For this report I calculated the net spin moment per atom and density of 15 crystals of space group P-3m1, using rev-vdW-DF2 in VASP, and the results are gathered in the table below.

| crystal | net moment per atom (μB) | density (g/cm³) |
|---|---|---|
| ReWTe4 | 0.11 | 9.53 |
| Co3Ni2Ag | 1.01 | 9.44 |
| Co3Ni2Cu | 0.98 | 9.19 |
| TiPtTe2Se2 | 0.05 | 7.57 |
| VMoTe3Se | 0.14 | 7.04 |
| HfVSe4 | 0.18 | 6.76 |
| CrTe2 | 0.81 | 6.75 |
| VPtSe2S2 | 0.20 | 6.69 |
| Mn2Sb2Te5 | 1.08 | 6.39 |
| V2Ge2Te5 | 0.46 | 6.34 |
| NbVSe2S2 | 0.09 | 5.26 |
| Fe2Ge2O5 | 0.78 | 5.14 |
| VSnSe2S2 | 0.17 | 5.00 |
| NiH2O2 | 0.40 | 4.05 |
| Ga2FeS4 | 0.54 | 3.86 |

The density and the net spin moment per atom do not appear to be related in any obvious way here. The net spin moment per atom is largest for Mn2Sb2Te5, at 1.08 μB, and smallest for TiPtTe2Se2, at 0.05 μB. The mean net spin moment per atom is 0.14 μB for the 6 crystals that contain selenium and 0.69 μB for all the others. Although the density of Mn2Sb2Te5 (6.39 g/cm³) is very close to that of V2Ge2Te5 (6.34 g/cm³), the net spin moment per atom is quite different: 1.08 μB against 0.46 μB.